For 11 crystals that contain sulfur, the formation energy, mean nearest-neighbour distance and density were calculated with MACE-MPA-0, using MACE 0.3.16, and are collected in the table that follows. The column of mean atomic masses is derived from the formulas and not from the calculations.

```
crystal              formation energy (eV/atom)  mean nearest-neighbour distance (Å)  mean atomic mass (u)  density (g/cm³)
CdHg3Te2S2 (Cmm2)                         -0.24                                2.680                   129              6.7
Na2ZnS2 (Ibam)                            -0.99                                2.542                    35              2.7
HfSnS4 (Cm)                               -0.77                                2.479                    71              4.6
La3PbAs3S (P-6m2)                         -1.10                                2.896                   110              5.5
SrMgS2 (R-3m)                             -1.72                                2.769                    44              3.2
Cs8TeSeS2 (C2/m)                          -1.03                                3.606                   111              3.6
MgZnAl4S8 (F-43m)                         -1.10                                2.398                    32              2.9
InAgS2 (R-3m)                             -0.36                                2.708                    72              5.8
VS2 (rutile)                              -0.73                                2.299                    38              3.7
Ge2Sn2TeSeS2 (Pmm2)                       -0.25                                2.709                    82              5.1
KCrS2 (R-3m)                              -0.94                                2.619                    39              3.1
```

The mean nearest-neighbour distance ranges from 2.299 Å for VS2 to 3.606 Å for Cs8TeSeS2. On the whole, crystals with a larger mean nearest-neighbour distance also have a higher mean atomic mass.

One exception is SrMgS2. Its mean nearest-neighbour distance of 2.769 Å exceeds the 2.680 Å of CdHg3Te2S2, while its mean atomic mass, at 44 u, is lower than that of CdHg3Te2S2, at 129 u. The mean nearest-neighbour distance hardly distinguishes CdHg3Te2S2 (2.680 Å) from InAgS2 (2.708 Å). The mean atomic mass, however, does: 129 u for CdHg3Te2S2, 72 u for InAgS2.